### Calculated outward shift of the neighbours and maximum shift of a host atom for point defects in crystals that contain germanium

This section looks at 8 point defects in crystals that contain germanium. For each of them, the outward shift of the neighbours and maximum shift of a host atom were calculated with SevenNet-0, using SevenNet 0.13.0.

```
crystal    crystal structure                                                                          defect  mean outward shift of neighbours (Å)  max. shift of a host atom (Å)
SiGeO4                  Pnc2                                             Ge-on-Si antisite, cell of 24 atoms                                   0.1                          0.085
CdGeAs2                I-42d                                             As-on-Cd antisite, cell of 32 atoms                                  −0.1                          0.095
Ge3N4                 P6_3/m                                                    Ge vacancy, cell of 27 atoms                                   0.0                          0.138
Ge3Sn                 P6_3mc                                             Ge-on-Sn antisite, cell of 32 atoms                                  −0.1                          0.147
Zr2SiGeO8                I-4                                      O vacancy (next to 1 Si), cell of 23 atoms                                  −0.2                          0.196
SiGe4Sn3                  Cm  Sn-on-Si antisite, −0.5% biaxial strain in the (11-20) plane, cell of 32 atoms                                   0.2                          0.207
GeSnO4                  P2/c                                                    Sn vacancy, cell of 23 atoms                                   0.1                          0.236
SiGe7                   Amm2                                                    Si vacancy, cell of 31 atoms                                  −0.3                          0.318
```

The Si vacancy in SiGe7 has the largest maximum shift of a host atom in the table (0.318 Å), while the smallest maximum shift of a host atom belongs to the Ge-on-Si antisite in SiGeO4 (0.085 Å). For this set of crystals, the maximum shift of a host atom does not follow the outward shift of the neighbours in any obvious way.